Listed below are the mean nearest-neighbour distance, minimum direct gap and elastic constant C11 of 9 crystals that contain tellurium. None of the values is taken from experiment: each was calculated with vdW-DF-cx, with SIESTA used for the runs.

```json
[
  {"crystal": "Al3CuP2Te2", "structure": "P-4m2", "mean nearest-neighbour distance (Å)": 2.472, "minimum direct gap (eV)": 0.652, "C11 (GPa)": 119},
  {"crystal": "Ga3InTe2Se2", "structure": "P3m1", "mean nearest-neighbour distance (Å)": 2.594, "minimum direct gap (eV)": 0.347, "C11 (GPa)": 74},
  {"crystal": "GaInTe2", "structure": "P-6m2", "mean nearest-neighbour distance (Å)": 2.706, "minimum direct gap (eV)": 0.288, "C11 (GPa)": 66},
  {"crystal": "ZnCdTe2", "structure": "P3m1", "mean nearest-neighbour distance (Å)": 2.715, "minimum direct gap (eV)": 0.796, "C11 (GPa)": 66},
  {"crystal": "In2CdTe4", "structure": "I-4", "mean nearest-neighbour distance (Å)": 2.831, "minimum direct gap (eV)": 0.721, "C11 (GPa)": 38},
  {"crystal": "GeTe", "structure": "R3m", "mean nearest-neighbour distance (Å)": 2.872, "minimum direct gap (eV)": 0.689, "C11 (GPa)": 109},
  {"crystal": "KNaAl2Te4", "structure": "I422", "mean nearest-neighbour distance (Å)": 2.876, "minimum direct gap (eV)": 1.528, "C11 (GPa)": 37},
  {"crystal": "CaZnTe2", "structure": "R-3m", "mean nearest-neighbour distance (Å)": 2.977, "minimum direct gap (eV)": 1.250, "C11 (GPa)": 79},
  {"crystal": "PbTe", "structure": "rock salt", "mean nearest-neighbour distance (Å)": 3.252, "minimum direct gap (eV)": 0.818, "C11 (GPa)": 126}
]
```

The highest elastic constant C11 in the table is found for PbTe, at 126 GPa, and the lowest elastic constant C11 for KNaAl2Te4, at 37 GPa. For the crystals listed here, the minimum direct gap cannot be predicted from the elastic constant C11 in any clear way. The table may be divided into the 3 crystals that contain indium and the others. The mean elastic constant C11 is 59 GPa in the first group and 89 GPa in the second.